Calculated distance to the site's neighbours, change in volume per atom and density of states near the Fermi level of point defects in crystals that contain platinum

For 14 point defects in crystals that contain platinum, the distance to the site's neighbours, change in volume per atom and density of states near the Fermi level were computed with PBE+D3(BJ) using VASP, and the results are given in the table.

\begin{tabular}{lrrrrr}
\hline
crystal & crystal structure & defect & mean distance to neighbours (Å) & change in volume (\%) & DOS within 0.4 eV of the Fermi level (states/eV per atom) \\
\hline
HfPtSe3S & P3m1 & P-doped, cell of 24 atoms & 2.36 & -2.05 & 0.23 \\
ZrPtTeSe3 & P3m1 & S-doped, cell of 24 atoms & 2.40 & -1.82 & 0.23 \\
TiPtSe4 & P-3m1 & Sb-doped, cell of 24 atoms & 2.74 & 2.55 & 0.25 \\
PtSeS & P3m1 & Cl-doped, cell of 27 atoms & 2.59 & 1.83 & 0.25 \\
Pt4TeSe5S2 & Cm & 16.7\% As & 2.54 & -0.55 & 0.26 \\
Pt3Se5S & P3m1 & Cl-doped, cell of 36 atoms & 2.59 & 1.13 & 0.29 \\
PtTeS & P3m1 & 25\% Sb & 2.67 & 5.95 & 0.30 \\
HfPt2Te5Se & P3m1 & P-doped, cell of 36 atoms & 2.45 & -1.35 & 0.31 \\
Pt5Te4Se5S & Cm & 10\% Sb & 2.88 & 3.02 & 0.33 \\
PdPtTe2S2 & Pm & Br-doped, cell of 24 atoms & 2.60 & 0.77 & 0.34 \\
TaPt2Se2S4 & P-3m1 & I-doped, cell of 36 atoms & 2.72 & 1.85 & 0.34 \\
Pt5Te2Se7S & Cm & 14.3\% Cl & 2.60 & 1.25 & 0.35 \\
TiPt2Se4S2 & P3m1 & 25\% As & 2.48 & -2.01 & 0.45 \\
PtTe & R-3m & Sb-doped, cell of 28 atoms & 2.84 & 1.14 & 0.48 \\
\hline
\end{tabular}

Among these crystals, Pt5Te4Se5S with 10% Sb shows the largest distance to the site's neighbours (2.88 Å), while P-doped HfPtSe3S shows the smallest (2.36 Å). Across the table, the change in volume per atom is usually larger where the distance to the site's neighbours is larger. Against this tendency, the change in volume per atom of Sb-doped PtTe is smaller than that of PtTeS with 25% Sb, 1.14 % as opposed to 5.95 %, even though Sb-doped PtTe has the larger distance to the site's neighbours of the two (2.84 Å as opposed to 2.67 Å).